Computed mean nearest-neighbour distance, minimum optical phonon frequency, density and maximum zone-centre phonon frequency without LO shift for crystals that contain vanadium

The following table holds mean nearest-neighbour distance, minimum optical phonon frequency, density and maximum zone-centre phonon frequency without LO shift of 11 crystals that contain vanadium, as computed with PBEsol in the unnamed plane-wave code.

\begin{tabular}{lrrrr}
\hline
crystal & mean nearest-neighbour distance (Å) & min. optical phonon at Γ (cm⁻¹) & density (g/cm³) & max. phonon at Γ, no LO shift (cm⁻¹) \\
\hline
ZrV2C3 (I4/mmm) & 2.05 & 208.3 & 6.233 & 719.0 \\
Ti2VCN2 (P3m1) & 2.08 & 178.7 & 5.649 & 679.5 \\
Ti2VC2N (I4mm) & 2.08 & 238.8 & 5.497 & 679.8 \\
Zr2VCN2 (P3m1) & 2.19 & 140.9 & 6.947 & 616.0 \\
TiV2C (Cmcm) & 2.20 & 186.3 & 5.995 & 551.6 \\
TaVSi2 (P-6m2) & 2.42 & 83.3 & 6.226 & 501.8 \\
TaVSe5 (P-1) & 2.43 & 61.0 & 7.049 & 292.5 \\
NbVSi (P3m1) & 2.47 & 169.3 & 6.131 & 420.1 \\
VPdSi (P4/nmm) & 2.50 & 128.5 & 7.295 & 481.2 \\
V7Ir (I4/mmm) & 2.54 & 151.2 & 8.804 & 317.5 \\
SrVPb2 (I4/mmm) & 2.98 & -54.0 & 8.215 & 208.7 \\
\hline
\end{tabular}

V7Ir has the highest density in the table, at 8.804 g/cm³, and Ti2VC2N the lowest, at 5.497 g/cm³. The mean nearest-neighbour distance and the density tend to rise together here: a larger mean nearest-neighbour distance usually comes with a higher density. TiV2C and ZrV2C3 do not fit the tendency. With the larger mean nearest-neighbour distance (2.20 Å against 2.05 Å), TiV2C still has the lower density (5.995 g/cm³ against 6.233 g/cm³).

Negative entries in the phonon table stand for imaginary frequencies. An imaginary frequency means that the structure is not stable in this form.